This table covers 9 crystals of space group Pm. Its columns give the volume per atom, density and density of states near the Fermi level. The numbers come from r2SCAN+rVV10 calculations run in VASP. A calculation does not prove that a crystal can be made. Some of these crystals exist only on paper.

```
crystal     volume per atom (Å³)  density (g/cm³)  DOS within 0.2 eV of the Fermi level (states/eV per atom)
TiSnSeS3                  22.204              4.3                                                       0.13
HfSnTe2Se2                29.668              6.6                                                       0.18
ReSnTe2Se2                25.762              7.7                                                       0.44
Hf2TiNiSi4                15.092              7.9                                                       0.47
Hf2NbNiSi4                15.339              8.4                                                       0.40
TiNiIr2Si4                13.911              9.0                                                       0.48
NiAu2PtSi4                16.103              9.8                                                       0.26
TiPt3Si4                  15.208             10.2                                                       0.50
Ag2PdSn                   17.514             10.4                                                       0.35
```

There is a tendency in the table. Crystals with a larger volume per atom generally show a lower density of states near the Fermi level. It holds for most crystals, but not necessarily for all. Not every crystal follows this trend. Compare ReSnTe2Se2 with NiAu2PtSi4. ReSnTe2Se2 has the larger volume per atom of the two, 25.762 Å³ against 16.103 Å³. Yet its density of states near the Fermi level is higher, 0.44 states/eV per atom against 0.26 states/eV per atom. Which crystal has the largest volume per atom? The answer is HfSnTe2Se2, with 29.668 Å³. The smallest volume per atom is found for TiNiIr2Si4, with 13.911 Å³. Let us compare averages. The 3 crystals that contain selenium have a mean volume per atom of 25.878 Å³. The rest have a mean volume per atom of 15.528 Å³.